## Table of density, mean nearest-neighbour distance and formation energy for crystals of three elements

The table below lists the density, mean nearest-neighbour distance and formation energy of 12 crystals of three elements, all calculated with SCAN in VASP.

```
crystal,density (g/cm³),mean nearest-neighbour distance (Å),formation energy (eV/atom)
AlBiO3 (I4/mcm),8.9,2.0075,-2.271
ScRh3B (Pm-3m),9.0,2.2057,-0.849
NaYF4 (R-3m),3.9,2.2466,-3.979
K2PdO2 (Immm),4.2,2.2674,-1.247
Al4InP5 (R3m),2.9,2.3771,-0.648
Si4Ge5Sn (Imm2),4.4,2.4178,0.056
AlWSe4 (Cmmm),6.6,2.4714,-0.304
NaLi2As (Heusler),2.9,2.7620,-0.700
In2HgTe4 (I-42m),6.3,2.8144,-0.340
Mg2CdCu (Heusler),5.4,2.8285,-0.127
Sn4PbTe5 (I4/mmm),6.8,3.1614,-0.251
SrYPb6 (Fm-3m),10.0,3.4677,-0.460
```

Sorting the table by mean nearest-neighbour distance shows the formation energy mostly rising with it, so crystals with a larger mean nearest-neighbour distance usually have a higher formation energy. The tendency does not hold for SrYPb6 and Si4Ge5Sn. Although the mean nearest-neighbour distance of SrYPb6 is larger (3.4677 Å against 2.4178 Å), its formation energy is lower than that of Si4Ge5Sn (−0.460 eV/atom against 0.056 eV/atom). Si4Ge5Sn shows the highest formation energy in this set, 0.056 eV/atom, and NaYF4 the lowest, −3.979 eV/atom.